For 6 crystals that contain iron, VASP 6.6.1 calculations at the rVV10 level give the net spin moment per atom, Fermi velocity and density of states near the Fermi level shown below. Structures were relaxed beforehand with PBEsol.

| crystal | net moment per atom (μB) | mean Fermi velocity (×10⁵ m/s) | DOS within 0.2 eV of the Fermi level (states/eV per atom) |
|---|---|---|---|
| FeNi (P4/mmm) | 1.539 | 4.46 | 0.647 |
| FeW3 (Fm-3m) | 0.438 | 3.25 | 0.578 |
| MnFe2Co (Cmmm) | 1.702 | 2.49 | 1.378 |
| Fe3Ni (Cu3Au type) | 1.477 | 2.45 | 1.450 |
| Fe3Pd (Fm-3m) | 2.120 | 2.35 | 1.032 |
| Fe2CoNi (Heusler) | 1.924 | 1.92 | 1.502 |

Crystals with a higher density of states near the Fermi level mostly have a lower Fermi velocity. Compare FeNi with FeW3. With 0.647 states/eV per atom, FeNi has the higher density of states near the Fermi level (against 0.578 states/eV per atom), yet its Fermi velocity of 4.46 ×10⁵ m/s is higher than the 3.25 ×10⁵ m/s of FeW3. The density of states near the Fermi level is highest for Fe2CoNi, at 1.502 states/eV per atom, and lowest for FeW3, at 0.578 states/eV per atom.